### Crystals that contain nickel, computed densities of states near the Fermi level

The table below lists the densities of states near the Fermi level of 12 crystals that contain nickel, calculated with LDA in SIESTA 5.4.2. Prior to these calculations, all structures had been relaxed using PBE. The mean atomic mass is derived from the formula alone and does not come from the calculations.

| crystal | DOS within 0.2 eV of the Fermi level (states/eV per atom) | mean atomic mass (u) |
|---|---|---|
| CoNiCu (Fmm2) | 1.33 | 60.4 |
| MnFeCo3Ni3 (P4mm) | 1.26 | 58.0 |
| CoNiPt2 (Pmmm) | 1.22 | 126.9 |
| ZrAlNi (P-62m) | 0.53 | 59.0 |
| AlCoNi (Cm) | 1.03 | 48.2 |
| CoNi3Si2Ge2 (Pm) | 0.31 | 54.6 |
| FeNiPt (P3m1) | 0.91 | 103.2 |
| Co2NiPtSi4 (Pm) | 0.29 | 60.5 |
| Ni3PtSi4 (Pm) | 0.28 | 60.4 |
| Al4NiCu (P4/mmm) | 0.36 | 38.4 |
| Ni4SiGe3 (Pm) | 0.29 | 60.1 |
| MnNi2Pt (Pmmm) | 1.41 | 91.9 |

The density of states near the Fermi level ranges from 0.28 states/eV per atom for Ni3PtSi4 to 1.41 states/eV per atom for MnNi2Pt. Within this set, the mean atomic mass shows no evident dependence on the density of states near the Fermi level. Taking the 4 crystals that contain silicon as a group gives a mean density of states near the Fermi level of 0.29 states/eV per atom, compared with 1.01 states/eV per atom for the rest of the table.

The calculations say nothing about whether all of these crystals can be made. Some of them have not been made and exist only as proposals.